The table below lists the density of states near the Fermi level and maximum atomic spin moment of 7 point defects in crystals that contain nitrogen, all calculated with PBE in Quantum ESPRESSO.

| crystal | crystal structure | defect | DOS within 0.4 eV of the Fermi level (states/eV per atom) | max. spin moment of an atom (μB) |
|---|---|---|---|---|
| InN | rock salt | 25% V | 0.4 | 1.537 |
| TiMoN2 | P3m1 | N vacancy (site 2 of 4), cell of 31 atoms | 0.5 | 0.306 |
| ZrHfCrN3 | P3m1 | Cr-on-Zr antisite, cell of 24 atoms | 0.4 | 2.316 |
| Al2Ga2AsN3 | P3m1 | Fe-doped, cell of 32 atoms | 0.2 | 3.051 |
| Li3FeN2 | Ibam | Ag-doped, cell of 24 atoms | 0.4 | 1.134 |
| Mg2Mn2N | Cmmm | Cd-doped, cell of 30 atoms | 0.6 | 3.148 |
| ZrHfTi2N4 | Cmmm | V-doped, cell of 32 atoms | 0.4 | 0.936 |

We find no obvious pattern linking the maximum atomic spin moment to the density of states near the Fermi level across the table.